**Computed formation energy and density, crystals of space group C2/m**

For 8 crystals of space group C2/m, the formation energy and density below were calculated with optB88-vdW in CP2K.

| crystal | formation energy (eV/atom) | density (g/cm³) |
|---|---|---|
| WSnTe3Se | -0.0739 | 6.478 |
| TiAl6W | -0.2959 | 5.289 |
| Hf2SiGe | -0.4214 | 10.212 |
| TiSn3Te4S4 | -0.5118 | 4.987 |
| Cs2PdPt2S4 | -0.8836 | 6.084 |
| Nb2PdS6 | -1.0239 | 4.510 |
| Zr3CN2 | -1.7564 | 6.990 |
| Hf3CN2 | -1.8654 | 13.480 |

The highest density belongs to Hf3CN2, at 13.480 g/cm³, and the lowest density to Nb2PdS6, at 4.510 g/cm³. The formation energy gives no clear guide to the density here. Some of these crystals exist only on paper, and calculations like these do not show which can be made.